**Table of band gap and surface energy for films with (110) faces**

Below are the band gap and surface energy for 11 films with (110) faces. I obtained every value from r2SCAN calculations run in VASP 6.6.1.

| crystal | crystal structure | film | band gap (eV) | surface energy (J/m²) |
|---|---|---|---|---|
| AlAs(110) | zinc blende | 10.0 Å | 1.16 | 0.9 |
| Zr2Cu(110) | I4/mmm | 9.0 Å | 0.00 | 1.9 |
| Sc3AuRu2(110) | P4/mmm | 9.2 Å | 0.00 | 1.8 |
| MgTe2(110) | Pa-3 | 7.4 Å | 1.16 | 0.5 |
| TiMo8(110) | I4/mmm | 13.3 Å | 0.00 | 3.0 |
| H4BrN(110) | P-43m | 11.2 Å | 4.40 | 0.2 |
| Al3NiCuPt(110) | P4mm | 8.4 Å | 0.00 | 1.2 |
| TaFeSb(110) | half-Heusler | 10.4 Å | 0.00 | 2.2 |
| WSi2(110) | I4/mmm | 11.3 Å | 0.00 | 2.4 |
| ZrSiO4(110) | I4_1/amd | 7.0 Å | 4.63 | 1.4 |
| K2NaAlF6(110) | Fm-3m | 11.5 Å | 6.43 | 0.6 |

- I find the highest surface energy for TiMo8(110), at 3.0 J/m², and the lowest surface energy for H4BrN(110), at 0.2 J/m².
- As far as I can see, the band gap tends to run against the surface energy: where the surface energy is higher, the band gap is usually smaller.
- The trend fails for ZrSiO4(110) and MgTe2(110). ZrSiO4(110) leads in surface energy, 1.4 J/m² to 0.5 J/m², and yet its band gap of 4.63 eV is larger than the 1.16 eV of MgTe2(110).
- Averaged over the 3 crystals that contain aluminium, the surface energy is 0.9 J/m². For the rest it is 1.7 J/m².